The table below collects the band gap and density of 9 crystals that contain tellurium, all of which were calculated with PBE in VASP.

| crystal | band gap (eV) | density (g/cm³) |
|---|---|---|
| Sr2MgTe3 (I4/mmm) | 1.4 | 4.7 |
| Be3TeO2 (P6/mmm) | 2.2 | 2.6 |
| BaTe (zinc blende) | 2.6 | 3.6 |
| Ti2TeO (P-3m1) | 0.0 | 6.5 |
| BaTe (I-4m2) | 1.9 | 4.3 |
| Al3Te3H2 (Pm-3m) | 0.0 | 4.5 |
| MgTe2 (Pa-3) | 1.1 | 5.2 |
| As4Te3 (Im-3m) | 0.0 | 6.4 |
| GaSb2Te2 (P6/mmm) | 0.0 | 5.7 |

In most cases, a crystal whose band gap is larger than that of another has the lower density of the two, though some pairs depart from this pattern. The comparison between MgTe2 and Al3Te3H2 does not fit this picture. The band gap of MgTe2 is 1.1 eV, larger than the 0.0 eV of Al3Te3H2, but the density of MgTe2 is higher, at 5.2 g/cm³ compared with 4.5 g/cm³.

It is well established that PBE tends to give band gaps smaller than those found by measurement. Measured volumes are, as a rule, slightly smaller than those from PBE, and measured densities accordingly slightly higher.